This table holds effective hole mass, effective electron mass, volume per atom and formation energy for 14 crystals of space group Cm. The calculations used PBEsol as implemented in VASP.

```
crystal	hole mass (mₑ)	electron mass (mₑ)	volume per atom (Å³)	formation energy (eV/atom)
Si9Ge	0.21	0.26	20.298	0.00
MnHgTe2	0.43	0.08	31.735	-0.04
Ge2TeS	0.07	0.16	22.790	-0.16
Al2GaIn2SbAs4	0.08	0.03	26.079	-0.24
AlGa4InAs6	0.08	0.03	23.573	-0.31
AlGa4InP6	0.28	0.22	20.977	-0.38
Al3In2BN6	0.62	0.26	11.158	-0.77
MgZn2CdSe3S	0.31	0.12	23.879	-0.80
Mg2ZnCdSeS3	0.48	0.19	23.011	-1.01
Mg10TeSe8S	0.78	0.19	26.397	-1.19
ZnSnO2	0.35	0.20	15.995	-1.36
Y3Al5N8	1.94	0.29	12.918	-1.38
YSc4Al2N7	0.44	0.27	10.930	-1.74
ZrHfSN2	0.47	0.58	13.779	-1.76
```

Of the crystals, 4 contain nitrogen. Their mean effective electron mass is 0.35 mₑ, against 0.15 mₑ for the others. The effective electron mass and the volume per atom mostly run against each other: a larger effective electron mass usually means a smaller volume per atom. Compare Mg10TeSe8S and AlGa4InAs6. Mg10TeSe8S has a larger effective electron mass (0.19 mₑ, against 0.03 mₑ for AlGa4InAs6), but a larger volume per atom (26.397 Å³, against 23.573 Å³). The same holds for ZrHfSN2 and Al3In2BN6. ZrHfSN2 has a larger effective electron mass than Al3In2BN6 (0.58 mₑ and 0.26 mₑ). Its volume per atom, however, is larger (13.779 Å³ and 11.158 Å³).